The following table gives densities of states near the Fermi level for 10 crystals that contain arsenic. These are calculated values, obtained with SIESTA at the PW91 level. All structures were first relaxed at the PBE level. The mean atomic mass column comes from the formula alone and involves no calculation.

| crystal | structure | mean atomic mass (u) | DOS within 0.2 eV of the Fermi level (states/eV per atom) |
|---|---|---|---|
| BaCoCuAs2 | I-4m2 | 81.9 | 0.81 |
| La2AlCo2As | P4mm | 82.9 | 0.65 |
| VWAsC | R3m | 80.4 | 0.60 |
| CoAs | Pnma | 66.9 | 0.60 |
| TiAs | P6_3/mmc | 61.4 | 0.48 |
| BaPd2As2 | I4/mmm | 100.0 | 0.45 |
| TaMoAs3 | C2/m | 100.3 | 0.43 |
| MnFeAs2O6 | R3m | 35.7 | 0.21 |
| Hf3As2S3 | P-62m | 97.7 | 0.16 |
| AlGaAsN | P3m1 | 46.4 | 0.14 |

Of the crystals listed, BaCoCuAs2 has the highest density of states near the Fermi level (0.81 states/eV per atom) and AlGaAsN the lowest (0.14 states/eV per atom). The mean atomic mass shows no clear dependence on the density of states near the Fermi level in these results. The 3 crystals that contain cobalt have a mean density of states near the Fermi level of 0.69 states/eV per atom, against 0.35 states/eV per atom for the remainder.